Calculated transverse speed of sound and longitudinal speed of sound of crystals of space group Pmm2

Below are 12 crystals of space group Pmm2 with their transverse speed of sound and longitudinal speed of sound. All values come from MACE-MPA-0 calculations run in MACE.

| crystal | transverse speed of sound (km/s) | longitudinal speed of sound (km/s) |
|---|---|---|
| HfSi2Ge2Sn3O16 | 4.19 | 7.5 |
| TiAl3 | 3.71 | 6.8 |
| TiNbCN | 3.70 | 7.8 |
| Co2NiRh | 3.20 | 6.0 |
| TaNbCo5Ru | 3.10 | 5.9 |
| CoNi2Cu | 3.09 | 5.8 |
| MnFe2Ni5Pd4 | 2.94 | 5.5 |
| PtIrWMo | 2.88 | 5.4 |
| Ni3Ir | 2.80 | 5.4 |
| Ni2CuSn | 2.29 | 4.7 |
| Zn6Te2SeS3 | 2.18 | 4.2 |
| CuPd2Sn | 1.79 | 4.0 |

- HfSi2Ge2Sn3O16 has the highest transverse speed of sound, at 4.19 km/s. CuPd2Sn has the lowest, at 1.79 km/s.
- There is a general tendency for the transverse speed of sound to be higher in crystals where the longitudinal speed of sound is higher.
- TiNbCN goes against this tendency. Its longitudinal speed of sound is higher than that of HfSi2Ge2Sn3O16 (7.8 km/s against 7.5 km/s), yet its transverse speed of sound is lower (3.70 km/s against 4.19 km/s).
- The 3 crystals that contain copper have a mean transverse speed of sound of 2.39 km/s, the others one of 3.19 km/s.